Mean nearest-neighbour distance and surface energy for films that contain nitrogen

Each of the 10 films that contain nitrogen below appears with its mean nearest-neighbour distance and surface energy, computed with MACE-MPA-0 in MACE 0.3.16.

```
crystal          crystal structure    film  mean nearest-neighbour distance (Å)  surface energy (J/m²)
B3AsN2(100)                   Imm2   7.1 Å                               1.6462                   0.08
InBPN(11-20)                  P3m1  10.1 Å                               1.7710                   0.49
InN(001)                 rock salt  14.1 Å                               2.3311                   0.72
Al2PN(100)                   P-4m2   5.3 Å                               2.0271                   1.18
HfNb2CN2(10-10)              P-3m1   8.2 Å                               2.1122                   2.17
WN(11-20)                  WC type   8.6 Å                               2.0986                   2.22
Ta2NbN3(010)                  Imm2   4.5 Å                               1.9500                   2.31
TiNbCN(11-20)                  R3m   7.7 Å                               2.0823                   2.50
Sc4InN5(100)                  C2/m   9.2 Å                               2.1051                   2.75
BN(110)                zinc blende  12.8 Å                               1.5413                   2.86
```

Between mean nearest-neighbour distance and surface energy, the table shows no evident trend. The mean nearest-neighbour distance ranges from 1.5413 Å for BN(110) to 2.3311 Å for InN(001).